Here we collect calculated values of the mean nearest-neighbour distance and density for 8 crystals of space group P3m1. Every value comes from r2SCAN+D4 calculations run in VASP.

| crystal | mean nearest-neighbour distance (Å) | density (g/cm³) |
|---|---|---|
| Al4TeSeS2 | 2.43 | 3.16 |
| AlInP2 | 2.41 | 3.72 |
| GaBAsP | 2.15 | 4.63 |
| InB2PN2 | 1.79 | 5.32 |
| GaIn3Te4 | 2.75 | 5.51 |
| In2Se2S | 2.65 | 5.58 |
| Cd2HgTe3 | 2.83 | 6.40 |
| Hg4Te3Se | 2.77 | 7.79 |

Of the crystals listed, Hg4Te3Se has the highest density (7.79 g/cm³) and Al4TeSeS2 the lowest (3.16 g/cm³). There is a tendency, rather than a strict rule, for a higher density to accompany a larger mean nearest-neighbour distance. One case running against this is InB2PN2, whose density (5.32 g/cm³) exceeds that of Al4TeSeS2 (3.16 g/cm³) while its mean nearest-neighbour distance (1.79 Å) is smaller than that of Al4TeSeS2 (2.43 Å).